For 10 crystals of space group P3m1 we calculated the density, shear modulus and longitudinal speed of sound with PET-OMat-S, using UPET 0.3.1. The results are collected in the table below.

| crystal | density (g/cm³) | shear modulus (GPa) | longitudinal speed of sound (km/s) |
|---|---|---|---|
| CuAg2Sn | 8.89 | 9.6 | 3.2 |
| InAgAu4Sn6 | 9.60 | 10.3 | 2.7 |
| Cd5HgSe4S2 | 5.49 | 15.4 | 3.5 |
| HgSnN2 | 8.50 | 34.0 | 4.1 |
| Mn3CuAg2 | 8.36 | 36.1 | 4.0 |
| TiAlIr | 9.64 | 65.3 | 4.9 |
| Pt2RhIr | 18.99 | 79.8 | 4.4 |
| Co2Ni3Pd | 9.47 | 89.4 | 5.7 |
| FeCoNi9Pt | 10.23 | 90.7 | 5.5 |
| ScAl5N6 | 3.24 | 92.7 | 9.7 |

The table shows a positive tendency between shear modulus and longitudinal speed of sound. A higher shear modulus mostly comes with a higher longitudinal speed of sound. A counterexample: InAgAu4Sn6 (shear modulus 10.3 GPa, longitudinal speed of sound 2.7 km/s) and CuAg2Sn (shear modulus 9.6 GPa, longitudinal speed of sound 3.2 km/s). The shear modulus of InAgAu4Sn6 is higher, yet its longitudinal speed of sound is lower.

The highest longitudinal speed of sound in the table belongs to ScAl5N6, and the lowest longitudinal speed of sound belongs to InAgAu4Sn6. Splitting the table by whether the crystals contain silver gives a mean longitudinal speed of sound of 3.3 km/s for those 3 crystals and 5.4 km/s for the rest.